Listed are 16 crystals of four elements together with their band gaps. The values were calculated in VASP with SCAN. The crystal structures had been relaxed with PBEsol before these calculations were performed. The mean atomic mass is included for reference. It is derived from the composition, not calculated.

```
crystal,mean atomic mass (u),band gap (eV)
BaSrPt2P2 (P-3m1),112.84,0.00
In6Sb3As2P (Pm),102.92,0.00
AlIn3SbAs3 (R3m),89.75,0.00
Ta3VWC5 (Imm2),83.77,0.00
MnFeCo3Pd3 (P4mm),75.86,0.00
Ba2RuPbO6 (P4/mmm),67.89,0.00
Al2In4SbP5 (Pm),65.82,0.60
CaTa2SnO7 (Imma),57.52,1.17
TlAgGe2O6 (R-3),55.35,0.70
W2MoTeO12 (Pmmm),48.95,0.43
Ba2GePbF12 (C2/m),48.90,3.87
MgZnIn4O8 (F-43m),48.35,2.11
YSc3In3N7 (R3m),47.59,1.20
Y2ScGaN4 (R3m),43.56,0.97
Ti4AlGaC2 (P-6m2),39.02,0.00
BaZrAl2O6 (R32),37.85,3.53
```

A tendency can be seen for the band gap to be smaller in those crystals whose mean atomic mass is higher. One departure from this pattern concerns CaTa2SnO7 and Ti4AlGaC2. The mean atomic mass of CaTa2SnO7 is higher (57.52 u against 39.02 u), while its band gap is larger (1.17 eV against 0.00 eV). The 4 crystals that contain barium have a mean band gap of 1.85 eV, against 0.60 eV for the remaining entries. Such calculations leave open whether all of these crystals are accessible in practice. Some of them exist only as theoretical structures.